# Calculated formation energy and band gap for crystals of space group Cm

The table below lists the formation energy and band gap of 13 crystals of space group Cm, as calculated with LDA in VASP. Unlike the other columns, the mean atomic mass is not calculated but taken from the formula.

| crystal | formation energy (eV/atom) | mean atomic mass (u) | band gap (eV) |
|---|---|---|---|
| Hg4TeSe3 | -0.16 | 146 | 0.000 |
| TaNb5P6 | -1.10 | 69 | 0.000 |
| Pd8Ge4SnPb3 | -0.42 | 118 | 0.000 |
| Al4CoNi3Si4 | -0.55 | 38 | 0.000 |
| Cr3Ag3Te3Se2S | -0.11 | 88 | 0.000 |
| ZnSn2SeS2 | -0.54 | 74 | 0.182 |
| Al3In3Sb5P | -0.14 | 89 | 0.498 |
| GaIn4P5 | -0.25 | 68 | 0.727 |
| Be6Te5Se | -0.42 | 64 | 1.763 |
| YAlGaN3 | -1.43 | 38 | 2.189 |
| Al2Ga3BN6 | -1.08 | 30 | 3.191 |
| Sc2GeSnO7 | -2.83 | 36 | 3.568 |
| Sc2GaPO7 | -3.16 | 28 | 4.540 |

The 4 crystals that contain gallium have a mean band gap of 2.662 eV, while the others have one of 0.668 eV. A tendency can be seen in the table: a higher mean atomic mass mostly comes with a smaller band gap. Not every pair follows this pattern. For Al3In3Sb5P the mean atomic mass is 89 u and for Al4CoNi3Si4 it is 38 u, so Al3In3Sb5P has the higher mean atomic mass, yet the band gap of Al3In3Sb5P, 0.498 eV, is larger than the 0.000 eV of Al4CoNi3Si4.